To get a feel for how such data can be read, we start from a table of 10 crystals of space group P3m1. Their densities of states near the Fermi level were calculated with PBE in VASP 6.6.1. The geometry of each crystal was taken from a previous relaxation, which used PBEsol as its method. We should keep in mind that the mean atomic mass is fixed by the formula and is therefore not a calculated result.

| crystal | mean atomic mass (u) | DOS within 0.2 eV of the Fermi level (states/eV per atom) |
|---|---|---|
| NiRu | 79.9 | 1.294 |
| AlCoAg | 64.6 | 0.738 |
| ZrSiGe2 | 66.1 | 0.665 |
| Ti3AlN4 | 28.3 | 0.610 |
| VSi2SnC2 | 41.6 | 0.453 |
| TaSi3C4 | 39.2 | 0.295 |
| TaNbC | 95.3 | 0.295 |
| VGaC2 | 36.2 | 0.287 |
| Si4Ge2PbC3 | 50.1 | 0.198 |
| Ge7C | 65.1 | 0.072 |

Of all the crystals listed, NiRu has the highest density of states near the Fermi level (1.294 states/eV per atom) and Ge7C the lowest (0.072 states/eV per atom). If we compare the density of states near the Fermi level with the mean atomic mass, no clear pattern appears in these data. It can also help to split the table into groups. The 6 crystals that contain carbon have a mean density of states near the Fermi level of 0.267 states/eV per atom, while the rest have a mean of 0.827 states/eV per atom.